The following table covers 11 point defects in crystals that contain nitrogen. It shows their calculated outward shift of the neighbours and gap between filled and empty levels, obtained with r2SCAN in the unnamed plane-wave code.

| crystal | crystal structure | defect | mean outward shift of neighbours (Å) | gap between filled and empty levels (eV) |
|---|---|---|---|---|
| InAlN2 | I-42d | In vacancy, cell of 31 atoms | 0.3 | 0.00 |
| AlGa2N3 | P6_3mc | Al vacancy, cell of 47 atoms | 0.2 | 0.51 |
| ScAlN2 | Pna2_1 | Al vacancy, cell of 31 atoms | 0.2 | 0.59 |
| SiGe3Sn2N8 | R3m | Sn-on-Ge antisite, cell of 28 atoms | 0.1 | 1.87 |
| Y2GaInN4 | R-3m | In-on-Ga antisite, cell of 32 atoms | 0.1 | 2.24 |
| Sc4AlN5 | R-3m | N vacancy (site 3 of 3), cell of 39 atoms | 0.1 | 0.00 |
| Sc8Al2GaInN12 | P-1 | N vacancy (site 6 of 6), cell of 23 atoms | 0.1 | 0.00 |
| Sc5GaN6 | P-3m1 | N vacancy (site 3 of 3), cell of 47 atoms | 0.1 | 0.00 |
| Ga3AlN4 | C2/m | Ga-on-Al antisite, cell of 32 atoms | 0.0 | 1.70 |
| InN | rock salt | N vacancy, cell of 31 atoms | 0.0 | 0.00 |
| Li2PNO2 | Cmc2_1 | N vacancy, cell of 47 atoms | 0.0 | 1.14 |

Averaged over the 4 crystals that contain scandium, the gap between filled and empty levels is 0.15 eV. Averaged over all other crystals, it is 1.07 eV. Knowing the outward shift of the neighbours of a crystal here tells us little about its gap between filled and empty levels. The two are not clearly related.